Effective electron mass, effective hole mass and minimum direct gap of selected crystals that contain scandium

For 8 crystals that contain scandium I calculated effective electron mass, effective hole mass and minimum direct gap with WC. The runs were done in SIESTA, and the results are in the table. The structures had been relaxed with r2SCAN beforehand.

| crystal | electron mass (mₑ) | hole mass (mₑ) | minimum direct gap (eV) |
|---|---|---|---|
| YSc2InN4 (Pmm2) | 0.3 | 0.38 | 0.65 |
| ScInN2 (P3m1) | 0.2 | 0.53 | 0.96 |
| Y3Sc2InN6 (P3m1) | 0.3 | 0.43 | 1.06 |
| Sc4Cu4Se7S (Imm2) | 1.2 | 1.15 | 1.42 |
| Sc5BN6 (R32) | 1.0 | 0.69 | 1.99 |
| Sc2BN3 (P3m1) | 0.3 | 1.83 | 2.19 |
| LuScAlInO6 (R3) | 0.4 | 1.93 | 3.58 |
| KScSiO4 (P6_3) | 0.5 | 2.67 | 4.52 |

The largest minimum direct gap in the table belongs to KScSiO4 (4.52 eV), the smallest to YSc2InN4 (0.65 eV). Minimum direct gap tends to follow effective hole mass: the entries with a larger effective hole mass mostly show a larger minimum direct gap. Compare ScInN2 with Y3Sc2InN6: effective hole mass 0.53 mₑ against 0.43 mₑ, so ScInN2 has the larger effective hole mass. Its minimum direct gap, 0.96 eV, is still smaller than the 1.06 eV of Y3Sc2InN6. For the 5 entries that contain nitrogen, the average minimum direct gap comes to 1.37 eV, and for the remainder to 3.17 eV.